## Crystals of two elements: basal-plane thermal expansion coefficient at 300 K, Young's modulus and maximum zone-centre phonon frequency without LO shift

The following table gathers the basal-plane thermal expansion coefficient at 300 K, Young's modulus and maximum zone-centre phonon frequency without LO shift of 10 crystals of two elements. All values come from calculations with PBEsol, carried out in VASP.

```
crystal  structure  basal-plane thermal expansion coefficient at 300 K (×10⁻⁶/K)  Young's modulus (GPa)  max. phonon at Γ, no LO shift (cm⁻¹)
LiO       P6_3/mmc                                                            26                  131.3                                   829
Li3As     P6_3/mmc                                                            25                   73.7                                   464
Al3Pt        P-6m2                                                            17                   83.1                                   345
TiS      NiAs type                                                            13                  255.7                                   362
LuAu2       I4/mmm                                                            13                  131.8                                   135
CoSb     NiAs type                                                            10                  195.9                                   279
CuPt       WC type                                                             9                  221.0                                   237
NbC      NiAs type                                                             5                  390.3                                   608
Si3Ge          R3m                                                             3                  145.9                                   491
HgS         P6_3mc                                                             2                   43.3                                   284
```

The Young's modulus does not appear to follow the basal-plane thermal expansion coefficient at 300 K in any clear way across this table.